The effective hole mass and band gap of crystals that contain silicon compared

In the table that follows, each of 6 crystals that contain silicon is listed with its effective hole mass and band gap, as calculated in CP2K 2026.2 with LDA. The calculations were done on structures relaxed beforehand with a separate method, PBEsol.

| crystal | structure | hole mass (mₑ) | band gap (eV) |
|---|---|---|---|
| SiO2 | P4_32_12 | 1.7 | 6.818 |
| Si3N4 | P6_3/m | 1.0 | 4.054 |
| Zr3Si3N8 | R3 | 1.4 | 2.372 |
| SiSnC2 | P3m1 | 0.5 | 1.099 |
| Zn3In2Si3N8 | Pm | 0.8 | 0.778 |
| ZnCoSiO4 | Imma | 3.7 | 0.314 |

Sorting the crystals by effective hole mass leaves the band gap scattered, so within this table the two are not clearly related. Of all the crystals in the table, SiO2 has the largest band gap, 6.818 eV, and ZnCoSiO4 the smallest, 0.314 eV.